For 9 crystals of space group P6_3mc, the table gives the density and mean nearest-neighbour distance as calculated with SevenNet-l3i5+D3(BJ) in SevenNet. Only the formula is needed for the mean atomic mass, so it does not depend on the calculations.

<table>
<tr><th>crystal</th><th>density (g/cm³)</th><th>mean nearest-neighbour distance (Å)</th><th>mean atomic mass (u)</th></tr>
<tr><td>HgS</td><td>7.41</td><td>2.567</td><td>116.33</td></tr>
<tr><td>MoSeS</td><td>6.22</td><td>2.450</td><td>68.99</td></tr>
<tr><td>CdHgS2</td><td>6.09</td><td>2.549</td><td>94.28</td></tr>
<tr><td>CdI2</td><td>5.70</td><td>3.003</td><td>122.07</td></tr>
<tr><td>ZnSe</td><td>5.26</td><td>2.453</td><td>72.18</td></tr>
<tr><td>CdS</td><td>4.75</td><td>2.540</td><td>72.23</td></tr>
<tr><td>Ga2InP3</td><td>4.38</td><td>2.395</td><td>57.86</td></tr>
<tr><td>ZnS</td><td>4.15</td><td>2.330</td><td>48.72</td></tr>
<tr><td>MgIn2S4</td><td>3.87</td><td>2.482</td><td>54.60</td></tr>
</table>

In most cases, a crystal with a higher mean atomic mass also has a higher density. The tendency does not hold for CdI2 and MoSeS: CdI2 has the higher mean atomic mass, 122.07 u against 68.99 u, but a lower density, 5.70 g/cm³ against 6.22 g/cm³. For CdI2, the mean atomic mass is higher than for MoSeS, yet the density is lower. This comes from the room each atom takes up, 35.551 Å³ against 18.422 Å³. With density equal to mean atomic mass over volume per atom, the volume wins. For ZnS 4.15 g/cm³, CdS 4.75 g/cm³, HgS 7.41 g/cm³, where a single element moves down its group, the density rises every time.